**The ionisation energy, band gap and electron affinity of films that contain antimony**

Calculations with MS2 in VASP supplied the ionisation energy, band gap and electron affinity for the 11 films that contain antimony listed here. The crystal structures used here had previously been relaxed with PBEsol.

| crystal | crystal structure | film | ionisation energy (eV) | band gap (eV) | electron affinity (eV) |
|---|---|---|---|---|---|
| AlSb(10-10) | wurtzite | 11.3 Å | 5.1 | 1.278 | 3.816 |
| Al2SbAs(11-20) | P3m1 | 10.4 Å | 5.2 | 1.277 | 3.952 |
| GaInSb2(11-20) | R3m | 8.9 Å | 4.7 | 0.729 | 3.954 |
| AlIn2SbAs2(11-20) | P3m1 | 8.7 Å | 5.1 | 1.151 | 3.963 |
| NaSbTe2(11-20) | R-3m | 10.9 Å | 4.6 | 0.586 | 3.970 |
| LiSbTe2(11-20) | R-3m | 8.5 Å | 4.7 | 0.683 | 4.027 |
| Sb4Te5Se(010) | C2/m | 8.5 Å | 4.9 | 0.692 | 4.165 |
| Al6SbAs3P2(010) | Cm | 18.1 Å | 5.4 | 0.961 | 4.402 |
| Ge15Sb2N18(0001) | – | 8 Å, Sb at the surface | 5.3 | 0.839 | 4.439 |
| In3SbAsP(11-20) | P3m1 | 6.5 Å | 5.0 | 0.418 | 4.596 |
| InAlSb2(11-20) | R3m | 6.7 Å | 4.9 | 0.155 | 4.752 |

A larger electron affinity usually goes along with a smaller band gap, although the pattern is not strict. The tendency does not hold everywhere. For Ge15Sb2N18(0001), the electron affinity is 4.439 eV, above the 3.970 eV of NaSbTe2(11-20), but the band gap of Ge15Sb2N18(0001), 0.839 eV, is larger than that of NaSbTe2(11-20), 0.586 eV. The comparison of Al6SbAs3P2(010) with GaInSb2(11-20) yields a further exception. Here Al6SbAs3P2(010) shows the larger electron affinity, 4.402 eV against 3.954 eV for GaInSb2(11-20), and still its band gap is larger, namely 0.961 eV rather than 0.729 eV. The band gap ranges from 0.155 eV for InAlSb2(11-20) to 1.278 eV for AlSb(10-10).